### Longitudinal speed of sound, minimum optical phonon frequency, Grüneisen parameter and Poisson's ratio of crystals of space group P2_13

The table lists the longitudinal speed of sound, minimum optical phonon frequency, Grüneisen parameter and Poisson's ratio of 11 crystals of space group P2_13, all calculated with PET-OMAD-S in UPET.

<table>
<tr><th>crystal</th><th>longitudinal speed of sound (km/s)</th><th>min. optical phonon at Γ (cm⁻¹)</th><th>Grüneisen parameter at 300 K</th><th>Poisson's ratio</th></tr>
<tr><td>TiSO</td><td>7.4</td><td>162</td><td>1.3</td><td>0.3363</td></tr>
<tr><td>IrSbSe</td><td>4.6</td><td>95</td><td>1.4</td><td>0.2594</td></tr>
<tr><td>IrSbS</td><td>5.0</td><td>97</td><td>1.4</td><td>0.2557</td></tr>
<tr><td>IrSbTe</td><td>4.5</td><td>87</td><td>1.5</td><td>0.2510</td></tr>
<tr><td>PtBiSe</td><td>3.5</td><td>53</td><td>1.6</td><td>0.3437</td></tr>
<tr><td>NiBiSe</td><td>3.9</td><td>62</td><td>1.7</td><td>0.3033</td></tr>
<tr><td>CoSi</td><td>7.5</td><td>186</td><td>1.8</td><td>0.2745</td></tr>
<tr><td>AlPd</td><td>5.5</td><td>127</td><td>2.0</td><td>0.3080</td></tr>
<tr><td>GaPd</td><td>4.6</td><td>94</td><td>2.2</td><td>0.3417</td></tr>
<tr><td>GaPt</td><td>4.1</td><td>68</td><td>2.6</td><td>0.3649</td></tr>
<tr><td>PdSi</td><td>5.2</td><td>86</td><td>2.8</td><td>0.4031</td></tr>
</table>

The table shows a tendency for the minimum optical phonon frequency to increase along with the longitudinal speed of sound. Compare PdSi with IrSbSe: the longitudinal speed of sound of PdSi, 5.2 km/s, exceeds that of IrSbSe, 4.6 km/s, yet the minimum optical phonon frequency of PdSi, 86 cm⁻¹, is lower than the 95 cm⁻¹ of IrSbSe.